# A table of computed work function and density of states near the Fermi level for films with (11-20) faces

We report the work function and density of states near the Fermi level of 13 films with (11-20) faces. All values were computed with PBE in GPAW. The crystal structures were relaxed beforehand with PBEsol.

| crystal | crystal structure | film | work function (eV) | DOS within 0.2 eV of the Fermi level (states/eV per atom) |
|---|---|---|---|---|
| TaInS2(11-20) | P-6m2 | 4.9 Å | 4.2 | 0.464 |
| InPdSn2(11-20) | P-3m1 | 8.9 Å | 4.3 | 0.518 |
| AuPt(11-20) | WC type | 8.3 Å | 5.1 | 0.767 |
| ZnCu(11-20) | R-3m | 5.3 Å | 4.3 | 0.311 |
| Si2GeC(11-20) | R3m | 8.8 Å | 4.7 | 0.257 |
| BaSi2(11-20) | P6/mmm | 16.4 Å | 3.1 | 0.418 |
| PtRh(11-20) | R-3m | 9.5 Å | 4.9 | 1.773 |
| TiS(11-20) | WC type | 9.7 Å | 3.6 | 0.802 |
| HfTiSi2(11-20) | R-3m | 3.8 Å | 4.4 | 1.183 |
| CoIrSi4(11-20) | R-3m | 7.7 Å | 4.9 | 0.500 |
| FeCo(11-20) | WC type | 3.6 Å | 3.3 | 0.994 |
| CoCuSn(11-20) | P6_3/mmc | 8.5 Å | 4.4 | 1.026 |
| TaN(11-20) | WC type | 8.8 Å | 4.4 | 0.506 |

The work function reaches its maximum of 5.1 eV for AuPt(11-20). Its minimum, 3.1 eV, belongs to BaSi2(11-20). In this set, the work function does not follow the density of states near the Fermi level in any clear way.